### Formation energy and volume per atom in a set of crystals that contain zinc

In the following table I have gathered the formation energy and volume per atom of 13 crystals that contain zinc, which were obtained from AM05 calculations carried out in VASP. Unlike the other columns, the mean atomic mass was not calculated but taken from the formula of each crystal.

| crystal | structure | formation energy (eV/atom) | mean atomic mass (u) | volume per atom (Å³) |
|---|---|---|---|---|
| Zn3Sb2 | Pn-3m | 0.18 | 87.93 | 24.5 |
| V3Zn | Cu3Au type | 0.07 | 54.55 | 13.0 |
| Zn3As2 | Pn-3m | 0.06 | 69.20 | 20.0 |
| Zn3P2 | Pn-3m | 0.01 | 51.62 | 17.7 |
| Mn2ZnCoGe2 | P-6m2 | −0.03 | 63.24 | 12.6 |
| TiZn | CsCl type | −0.21 | 56.62 | 14.9 |
| ZnCd2Te3 | Cmc2_1 | −0.41 | 112.17 | 32.4 |
| ZnPbS2 | R-3m | −0.42 | 84.17 | 20.4 |
| Y3Zn2Pd | P4/mmm | −0.52 | 83.98 | 21.5 |
| Zn4Te2SeS | C2 | −0.52 | 78.47 | 24.5 |
| Zn5Se2S3 | I-4m2 | −0.71 | 58.10 | 20.6 |
| MgZnSe2 | Imma | −0.78 | 61.91 | 19.4 |
| CaZnPI | R3m | −0.92 | 65.83 | 27.7 |

The two ends of the range of volume per atom are ZnCd2Te3, with the largest volume per atom of 32.4 Å³, and Mn2ZnCoGe2, with the smallest volume per atom of 12.6 Å³. There is a tendency in the table for a higher mean atomic mass to go together with a larger volume per atom, even if not every crystal fits it.

An example that breaks the trend is ZnPbS2, whose mean atomic mass of 84.17 u is higher than the 65.83 u of CaZnPI, but whose volume per atom of 20.4 Å³ is smaller than the 27.7 Å³ of CaZnPI. Moving down the group in Zn3P2 17.7 Å³, Zn3As2 20.0 Å³, Zn3Sb2 24.5 Å³, where only one element is varied, the volume per atom becomes larger with each step. Calculations like these do not establish whether all of the crystals can be made in practice, and some of them exist only on paper.